## Ionisation energy, electron affinity and minimum direct gap of films with (11-20) faces

Listed: ionisation energy, electron affinity and minimum direct gap of 17 films with (11-20) faces, computed with PBE0@PBE in GPAW. Structures were relaxed beforehand with PBEsol, not with the method used here.

```
crystal           crystal structure    film  ionisation energy (eV)  electron affinity (eV)  minimum direct gap (eV)
Rb4PdPtC4(11-20)              P-3m1   8.0 Å                    3.77                    1.41                     2.36
LiAlO2(11-20)                  R-3m   9.8 Å                    7.49                    1.58                     5.92
LiAgCl2(11-20)                 R-3m   5.6 Å                    6.91                    2.37                     4.59
Zn2SeS(11-20)                   R3m   3.9 Å                    7.07                    2.64                     4.44
NaTaO3(11-20)                   R3c   8.2 Å                    8.10                    2.70                     5.41
MgZnTe2(11-20)                  R3m   8.8 Å                    6.40                    2.77                     3.63
MgZnO2(11-20)                  P3m1   4.9 Å                    7.55                    2.79                     4.76
MgZnSe2(11-20)                  R3m   8.2 Å                    7.04                    3.06                     3.98
AlGa2N3(11-20)                 P3m1   9.5 Å                    6.99                    3.14                     3.92
GaN(11-20)                 wurtzite  14.3 Å                    7.11                    3.30                     3.81
LiGaS2(11-20)                  P3m1   7.6 Å                    7.18                    3.32                     3.86
AlP(11-20)                 wurtzite   7.7 Å                    6.69                    3.43                     3.26
NaBiTe2(11-20)                  R3m   5.2 Å                    6.02                    3.81                     2.32
AlAs(11-20)                wurtzite   6.0 Å                    6.22                    3.94                     2.66
Al2GaAs2P(11-20)               P3m1   5.9 Å                    6.12                    4.51                     1.77
Al2GaP3(11-20)                 P3m1   5.8 Å                    6.41                    4.65                     1.91
GaInS3(11-20)                   R3c   9.5 Å                    7.51                    4.87                     2.64
```

The largest minimum direct gap is found for LiAlO2(11-20) (5.92 eV), the smallest for Al2GaAs2P(11-20) (1.77 eV). A larger minimum direct gap mostly goes with a higher ionisation energy here.

The trend is not followed by LiAgCl2(11-20) and GaInS3(11-20). The minimum direct gap of LiAgCl2(11-20) is larger (4.59 eV, against 2.64 eV for GaInS3(11-20)), while the ionisation energy of LiAgCl2(11-20), at 6.91 eV, is lower than the 7.51 eV of GaInS3(11-20). The minimum direct gap of Rb4PdPtC4(11-20) (2.36 eV) is close to that of NaBiTe2(11-20) (2.32 eV). Their ionisation energy, however, is 3.77 eV and 6.02 eV respectively. The mean minimum direct gap is 5.36 eV for the 3 crystals that contain oxygen and 3.23 eV for all others.